For 11 crystals of space group P4/mbm that contain carbon I computed the lattice parameter c and volume per atom with PBE. The calculations were carried out in VASP 6.6.1, and the table summarizes the results.

| crystal | c (Å) | volume per atom (Å³) |
|---|---|---|
| Mg2Fe5GeC2 | 2.707 | 10.72 |
| Mn3Co5C2 | 2.740 | 10.18 |
| V3Pt5C2 | 2.746 | 13.56 |
| Sc3Fe4IrC2 | 2.901 | 12.40 |
| V2CrC2 | 2.925 | 9.06 |
| TiMn2Ir5C2 | 2.959 | 13.24 |
| V3Ni5C2 | 3.030 | 10.27 |
| Sc2MnRh5C2 | 3.106 | 13.23 |
| Pr2CrIr5C2 | 3.336 | 15.31 |
| YB2C2 | 3.581 | 10.24 |
| LaB2C2 | 3.983 | 11.62 |

Across this set, the lattice parameter c does not follow the volume per atom in any clear way. Of the crystals in the table, LaB2C2 has the largest lattice parameter c, 3.983 Å, and Mg2Fe5GeC2 has the smallest, 2.707 Å. The crystals Mn3Co5C2 and YB2C2 have nearly the same volume per atom, 10.18 Å³ and 10.24 Å³, yet their lattice parameters c differ clearly, 2.740 Å against 3.581 Å.

Volumes calculated with PBE tend to be somewhat larger than measured ones, so the corresponding densities are expected to be slightly low.